For 16 crystals that contain scandium, the formation energy and minimum direct gap were calculated with r2SCAN using GPAW, and the results are collected in the table. The column for mean atomic mass was filled in from the formulas, not from the calculations.

| crystal | structure | formation energy (eV/atom) | minimum direct gap (eV) | mean atomic mass (u) |
|---|---|---|---|---|
| CsRb2ScF6 | I4/m | -3.52 | 7.1 | 46 |
| YScAl2O6 | P-3m1 | -3.52 | 5.0 | 28 |
| ScGaO3 | R32 | -2.91 | 4.6 | 33 |
| Cs2LiScCl6 | R-3m | -2.40 | 4.3 | 53 |
| LuYSc2O6 | R32 | -3.73 | 4.2 | 45 |
| ScAl2InO6 | R3 | -3.00 | 4.2 | 31 |
| LaScAl2O6 | P4/mmm | -3.34 | 2.9 | 33 |
| SrSc2TiO6 | R32 | -3.35 | 2.7 | 32 |
| LaSc4InN6 | C2/m | -1.58 | 1.8 | 43 |
| ScInCd2O5 | P6_3/mmc | -2.00 | 1.3 | 52 |
| Sc2Ge2Te4S | Cm | -0.85 | 1.3 | 86 |
| YScIn2N4 | P4mm | -0.97 | 1.1 | 52 |
| ScIn3N4 | Pm | -0.54 | 1.0 | 56 |
| ScCuTe2 | P3m1 | -0.92 | 0.9 | 91 |
| LuSc2AlN4 | I-4m2 | -1.80 | 0.6 | 43 |
| YSc2N3 | P4/mmm | -2.05 | 0.4 | 37 |

The minimum direct gap ranged from 0.4 eV for YSc2N3 to 7.1 eV for CsRb2ScF6, so these two crystals had the smallest and the largest minimum direct gap in the set. The minimum direct gap and the formation energy mostly ran in opposite directions: crystals with a larger minimum direct gap generally showed a lower formation energy. Comparing Sc2Ge2Te4S with YSc2N3 went against the tendency: the minimum direct gap of Sc2Ge2Te4S was larger (1.3 eV against 0.4 eV), yet its formation energy was higher (-0.85 eV/atom against -2.05 eV/atom). Cs2LiScCl6 and SrSc2TiO6 were a further exception: Cs2LiScCl6 had the larger minimum direct gap of the two (4.3 eV against 2.7 eV), yet its formation energy was higher than that of SrSc2TiO6 (-2.40 eV/atom against -3.35 eV/atom). A mean minimum direct gap of 1.0 eV was found for the 5 crystals that contain nitrogen, and one of 3.5 eV for all others.